## Density, formation energy and volume per atom in a set of crystals that contain tungsten

Here are 12 crystals that contain tungsten. The columns show density, formation energy and volume per atom. These are calculated values. The method is LDA, and the program is VASP 6.6.1. The atomic mass column needs no calculation. The formula fixes it.

| crystal | mean atomic mass (u) | density (g/cm³) | formation energy (eV/atom) | volume per atom (Å³) |
|---|---|---|---|---|
| Nb3AgPtW3 (Pmmm) | 142 | 14.58 | 0.09 | 16.13 |
| W3MoTe5Se3 (Pm) | 127 | 9.16 | −0.30 | 23.00 |
| ReWSe3S (P3m1) | 107 | 9.45 | −0.44 | 18.72 |
| W3MoN4 (P-6m2) | 88 | 14.70 | −0.58 | 9.93 |
| MgWSe4 (P2/c) | 87 | 6.46 | −0.43 | 22.45 |
| RuWN2 (Pmm2) | 78 | 12.75 | −0.10 | 10.19 |
| SrWSeO2 (P4/mmm) | 76 | 7.83 | −1.90 | 16.22 |
| CsKWF6 (P4/nmm) | 52 | 5.27 | −2.74 | 16.43 |
| V4WCN4 (P3m1) | 46 | 8.68 | −1.17 | 8.72 |
| WSeO6 (P6/mmm) | 45 | 5.49 | −1.43 | 13.57 |
| WSiGeO6 (P2) | 42 | 4.52 | −2.16 | 15.53 |
| Ti2NbWO8 (Cm) | 42 | 5.75 | −3.02 | 12.04 |

The top value of the formation energy belongs to Nb3AgPtW3: 0.09 eV/atom. The bottom value belongs to Ti2NbWO8: −3.02 eV/atom. The formation energy tends to follow the mean atomic mass. Crystals whose mean atomic mass is higher mostly have a formation energy that is higher. ReWSe3S and RuWN2 break this trend. ReWSe3S has the higher mean atomic mass of the two, 107 u against 78 u. Yet its formation energy is lower: −0.44 eV/atom against −0.10 eV/atom. The mean formation energy is −2.13 eV/atom for the 4 crystals that contain oxygen. It is −0.71 eV/atom for the remaining ones.